Using the unnamed code at the PBEsol level, the density of states near the Fermi level and change in volume per atom were obtained for 6 platinum-doped crystals that contain rhodium. They are listed below.

| crystal | crystal structure | defect | DOS within 0.4 eV of the Fermi level (states/eV per atom) | change in volume (%) |
|---|---|---|---|---|
| RhMo | R-3m | Pt-doped, −1% biaxial strain in the (0001) plane, cell of 32 atoms | 0.94 | 0.177 |
| Cr3Rh | Pm-3n | Pt-doped, cell of 32 atoms | 1.41 | 0.382 |
| ThAlRh | P-62m | Pt-doped, cell of 27 atoms | 0.63 | 0.383 |
| MgRh6As4 | P-6m2 | Pt-doped, cell of 33 atoms | 0.46 | 0.525 |
| AlRh | CsCl type | Pt-doped, cell of 32 atoms | 0.39 | 0.544 |
| Rh3Si2 | P-3m1 | Pt-doped, cell of 30 atoms | 0.22 | 0.570 |

On the whole, the density of states near the Fermi level is lower where the change in volume per atom is larger. The tendency does not hold for Pt-doped Cr3Rh and Pt-doped RhMo. Although Pt-doped Cr3Rh has the larger change in volume per atom of the two (0.382 %, 0.177 %), its density of states near the Fermi level of 1.41 states/eV per atom is higher than the 0.94 states/eV per atom of Pt-doped RhMo. Pt-doped Cr3Rh (0.382 %) and Pt-doped ThAlRh (0.383 %) are close in change in volume per atom. Their densities of states near the Fermi level, 1.41 states/eV per atom and 0.63 states/eV per atom, are not.